### Zirconium-doped crystals: substitution energy and density of states near the Fermi level

Here are 7 zirconium-doped crystals. The columns show substitution energy and density of states near the Fermi level. These are calculated values. The method is PBE, and the program is Quantum ESPRESSO.

```
crystal     crystal structure                      defect  substitution energy (eV)  DOS within 0.4 eV of the Fermi level (states/eV per atom)
NbCo2             cubic Laves  Zr-doped, cell of 24 atoms                    -0.426                                                        1.6
ScIr2             cubic Laves  Zr-doped, cell of 24 atoms                     0.103                                                        0.8
Ti6Al16Ir7              Fm-3m  Zr-doped, cell of 29 atoms                    -0.494                                                        0.5
Hf2TaWC3                  R3m  Zr-doped, cell of 28 atoms                    -0.287                                                        0.4
HfTiN2                   P3m1  Zr-doped, cell of 48 atoms                    -0.028                                                        0.4
TaWSi4                   C2/m  Zr-doped, cell of 36 atoms                     0.281                                                        0.3
TaNbN2                   Pmma  Zr-doped, cell of 32 atoms                    -0.983                                                        0.2
```

The density of states near the Fermi level and the substitution energy show no clear relation in this table. Zr-doped TaWSi4 has the highest substitution energy in the table, at 0.281 eV. Zr-doped TaNbN2 has the lowest, at -0.983 eV.

Defects are treated as neutral. Any atom added or removed is exchanged with its pure element.